For 13 crystals of space group I4/mmm that contain nickel I calculated the Fermi velocity and density of states near the Fermi level with r2SCAN, running the calculations in the unnamed plane-wave code. The results are in the table that follows.

```json
[
  {"crystal": "Ni3Sn", "mean Fermi velocity (×10⁵ m/s)": 4.133, "DOS within 0.2 eV of the Fermi level (states/eV per atom)": 0.61},
  {"crystal": "Ni2Si", "mean Fermi velocity (×10⁵ m/s)": 6.066, "DOS within 0.2 eV of the Fermi level (states/eV per atom)": 0.44},
  {"crystal": "FeNi2", "mean Fermi velocity (×10⁵ m/s)": 4.736, "DOS within 0.2 eV of the Fermi level (states/eV per atom)": 0.63},
  {"crystal": "InNi2Cu", "mean Fermi velocity (×10⁵ m/s)": 6.828, "DOS within 0.2 eV of the Fermi level (states/eV per atom)": 0.35},
  {"crystal": "NbAl2Ni", "mean Fermi velocity (×10⁵ m/s)": 3.107, "DOS within 0.2 eV of the Fermi level (states/eV per atom)": 0.70},
  {"crystal": "Ni2Pt", "mean Fermi velocity (×10⁵ m/s)": 3.489, "DOS within 0.2 eV of the Fermi level (states/eV per atom)": 1.12},
  {"crystal": "TiAl2Ni", "mean Fermi velocity (×10⁵ m/s)": 3.190, "DOS within 0.2 eV of the Fermi level (states/eV per atom)": 0.64},
  {"crystal": "NiCu3", "mean Fermi velocity (×10⁵ m/s)": 5.734, "DOS within 0.2 eV of the Fermi level (states/eV per atom)": 0.44},
  {"crystal": "TaNi3", "mean Fermi velocity (×10⁵ m/s)": 4.502, "DOS within 0.2 eV of the Fermi level (states/eV per atom)": 0.36},
  {"crystal": "VNi3", "mean Fermi velocity (×10⁵ m/s)": 2.914, "DOS within 0.2 eV of the Fermi level (states/eV per atom)": 0.62},
  {"crystal": "NbNi3", "mean Fermi velocity (×10⁵ m/s)": 4.213, "DOS within 0.2 eV of the Fermi level (states/eV per atom)": 0.40},
  {"crystal": "TaAl2Ni", "mean Fermi velocity (×10⁵ m/s)": 3.663, "DOS within 0.2 eV of the Fermi level (states/eV per atom)": 0.61},
  {"crystal": "TaNi2", "mean Fermi velocity (×10⁵ m/s)": 4.538, "DOS within 0.2 eV of the Fermi level (states/eV per atom)": 0.39}
]
```

I find the highest Fermi velocity for InNi2Cu, 6.828 ×10⁵ m/s, and the lowest for VNi3, 2.914 ×10⁵ m/s. As a tendency, the Fermi velocity falls as the density of states near the Fermi level rises in this table. The tendency does not hold for Ni2Si and TaNi3. The density of states near the Fermi level of Ni2Si is 0.44 states/eV per atom and that of TaNi3 is 0.36 states/eV per atom, but the Fermi velocity of Ni2Si, 6.066 ×10⁵ m/s, is higher than the 4.502 ×10⁵ m/s of TaNi3. The tendency is likewise broken by FeNi2 and NbNi3: the density of states near the Fermi level is higher for FeNi2 (0.63 states/eV per atom) than for NbNi3 (0.40 states/eV per atom), but the Fermi velocity is higher for FeNi2 (4.736 ×10⁵ m/s) than for NbNi3 (4.213 ×10⁵ m/s). For VNi3 2.914 ×10⁵ m/s, NbNi3 4.213 ×10⁵ m/s, TaNi3 4.502 ×10⁵ m/s, where one element is replaced by the next heavier member of its group, the Fermi velocity goes up every time.